Table of lattice parameter c, mean nearest-neighbour distance, minimum optical phonon frequency and maximum zone-centre phonon frequency without LO shift for crystals of space group Pmn2_1 that contain arsenic

Each of the 7 crystals of space group Pmn2_1 that contain arsenic in the table was calculated with PBE in VASP, and the columns give the resulting lattice parameter c, mean nearest-neighbour distance, minimum optical phonon frequency and maximum zone-centre phonon frequency without LO shift.

| crystal | c (Å) | mean nearest-neighbour distance (Å) | min. optical phonon at Γ (cm⁻¹) | max. phonon at Γ, no LO shift (cm⁻¹) |
|---|---|---|---|---|
| In2AsN | 6.38 | 2.31 | 38.93 | 452.5 |
| Al3AsP2 | 5.57 | 2.40 | 80.28 | 440.8 |
| FeSbAs | 6.27 | 2.44 | 90.80 | 296.9 |
| RuSbAs | 5.75 | 2.53 | 93.35 | 272.3 |
| AlNi2As | 5.70 | 2.37 | 113.04 | 338.4 |
| Mo2AsP | 6.36 | 2.49 | 135.08 | 383.2 |
| OsAsP | 6.09 | 2.36 | 135.70 | 464.7 |

The maximum zone-centre phonon frequency without LO shift generally runs against the mean nearest-neighbour distance: a larger mean nearest-neighbour distance mostly comes with a lower maximum zone-centre phonon frequency without LO shift. Al3AsP2 has a larger mean nearest-neighbour distance than AlNi2As (2.40 Å against 2.37 Å), yet its maximum zone-centre phonon frequency without LO shift is higher: 440.8 cm⁻¹ against 338.4 cm⁻¹.

A mean maximum zone-centre phonon frequency without LO shift of 429.6 cm⁻¹ holds for the 3 crystals that contain phosphorus, and a mean of 340.0 cm⁻¹ for all others. Of all entries, OsAsP has the highest maximum zone-centre phonon frequency without LO shift, 464.7 cm⁻¹, and RuSbAs the lowest, 272.3 cm⁻¹.